### Surface energy and mean nearest-neighbour distance of films that contain aluminium

Each row gives one of 8 films that contain aluminium. The columns hold the surface energy and mean nearest-neighbour distance, as calculated with PBEsol in Quantum ESPRESSO 7.5.

```
crystal           crystal structure    film  surface energy (J/m²)  mean nearest-neighbour distance (Å)
ScAlAg2(110)                Heusler   4.6 Å                    1.3                                 2.74
Al3Cu(010)                     C2/m   4.2 Å                    1.3                                 2.64
TiTaAl3Co(010)                 Amm2   7.3 Å                    2.2                                 2.53
AlGa4As5(11-20)                 R3m   8.0 Å                    0.7                                 2.44
Al2BSbAs2(100)                 Imm2   3.9 Å                    0.7                                 2.19
ScAlN2(110)                  P4/mmm   4.3 Å                    1.2                                 2.04
AlInCu2O4(11-20)              P-3m1   7.7 Å                    0.9                                 1.87
Al2O3(001)                     C2/m  21.9 Å                    1.7                                 1.78
```

No clear link between surface energy and mean nearest-neighbour distance appears here. Of all entries, ScAlAg2(110) shows the largest mean nearest-neighbour distance (2.74 Å). The smallest mean nearest-neighbour distance belongs to Al2O3(001) (1.78 Å).